## Results for films that contain nitrogen: band gap, electron affinity and ionisation energy

Calculations with PBE, run in VASP 6.6.1, provide the band gap, electron affinity and ionisation energy of the 10 films that contain nitrogen below. Before these calculations, a relaxation with PBEsol fixed the crystal structures.

| crystal | crystal structure | film | band gap (eV) | electron affinity (eV) | ionisation energy (eV) |
|---|---|---|---|---|---|
| AlBN2(100) | Pmn2_1 | 9.9 Å | 2.9 | 2.3 | 5.116 |
| GaAlN2(010) | Pmc2_1 | 5.4 Å | 2.3 | 3.5 | 5.786 |
| Al2PN(11-20) | R3m | 6.9 Å | 1.4 | 3.9 | 5.255 |
| Si2CN4(010) | P2_1/m | 6.9 Å | 0.9 | 4.3 | 5.204 |
| SrZnNF(100) | P4/nmm | 3.7 Å | 0.9 | 2.1 | 2.992 |
| Ca2IN(11-20) | R-3m | 5.6 Å | 0.6 | 2.5 | 3.156 |
| InN(110) | zinc blende | 8.8 Å | 0.5 | 4.7 | 5.174 |
| Sc2AlGaN4(110) | P4/mmm | 10.8 Å | 0.4 | 3.3 | 3.732 |
| BaHfN2(11-20) | R3m | 9.1 Å | 0.4 | 2.4 | 2.855 |
| LiMgN(001) | Pnma | 7.5 Å | 0.1 | 2.6 | 2.785 |

Of all entries, AlBN2(100) has the largest band gap (2.9 eV) and LiMgN(001) the smallest band gap (0.1 eV). In most pairs of crystals, the one with the higher ionisation energy also has the larger band gap. Against the trend, the band gap of InN(110) is smaller than that of SrZnNF(100), 0.5 eV against 0.9 eV, although its ionisation energy is higher, 5.174 eV against 2.992 eV. The 4 crystals that contain aluminium have a mean band gap of 1.8 eV, the others a mean of 0.6 eV. AlBN2(100) and InN(110) have nearly the same ionisation energy (5.116 eV and 5.174 eV) but clearly different band gaps (2.9 eV and 0.5 eV).